Calculated values of mean nearest-neighbour distance, work function and layer spacing are given below for 6 sheets that contain platinum. All calculations used PBE+D3(BJ) and were run in VASP 6.6.1.

| crystal | form | mean nearest-neighbour distance (Å) | work function (eV) | layer spacing (Å) |
|---|---|---|---|---|
| Pt3Te2 | 4 layers | 2.65 | 3.8 | 8.2118 |
| Pt2Se3S | 2 layers | 2.46 | 4.6 | 9.7227 |
| VPt3Se8 | 2 layers | 2.50 | 5.2 | 5.0617 |
| PtTe | 2 layers | 2.61 | 4.6 | 6.5576 |
| PtSe2 | 3 layers | 2.52 | 4.6 | 4.9045 |
| PtTe2 | turned 180°, Te over Pt | 2.69 | 4.2 | 5.4650 |

Of the crystals listed, VPt3Se8 has the largest work function (5.2 eV) and Pt3Te2 the smallest (3.8 eV). A larger mean nearest-neighbour distance tends to go with a smaller work function, although not in every case. This does not hold for every pair. VPt3Se8 has the larger mean nearest-neighbour distance (2.50 Å against 2.46 Å for Pt2Se3S), yet its work function is larger: 5.2 eV against 4.6 eV.